Computed surface energy and mean nearest-neighbour distance of films with (001) faces

The calculations covered 11 films with (001) faces. They were done in UPET 0.3.1 with PET-OMat-S. The table records the surface energy and mean nearest-neighbour distance for each.

| crystal | crystal structure | film | surface energy (J/m²) | mean nearest-neighbour distance (Å) |
|---|---|---|---|---|
| Al5Ag(001) | P2/m | 20.8 Å | 0.73 | 2.838 |
| Ta(001) | Pm-3n | 8.5 Å | 2.46 | 2.649 |
| In2Ni3Bi2(001) | C2/m | 10.4 Å | 0.68 | 2.598 |
| TaW2Si6(001) | Fmmm | 6.9 Å | 1.99 | 2.594 |
| AlCu(001) | Pmmn | 20.7 Å | 1.29 | 2.559 |
| AlCo(001) | C2/m | 11.6 Å | 1.86 | 2.466 |
| CoCu(001) | Pmmn | 5.0 Å | 1.82 | 2.438 |
| Co6Ru(001) | C2/m | 5.5 Å | 2.72 | 2.406 |
| CoGe(001) | P2_13 | 7.0 Å | 1.26 | 2.362 |
| Cr3S4(001) | C2/m | 16.2 Å | 1.25 | 2.307 |
| Li2CO3(001) | C2/c | 5.8 Å | 0.17 | 1.488 |

Al5Ag(001) had the largest mean nearest-neighbour distance in the table, 2.838 Å. Li2CO3(001) had the smallest, 1.488 Å. In these crystals, the surface energy did not follow the mean nearest-neighbour distance in any clear way. A similar mean nearest-neighbour distance did not mean a similar surface energy. In2Ni3Bi2(001) and TaW2Si6(001) had mean nearest-neighbour distance values of 2.598 Å and 2.594 Å, but surface energy values of 0.68 J/m² and 1.99 J/m².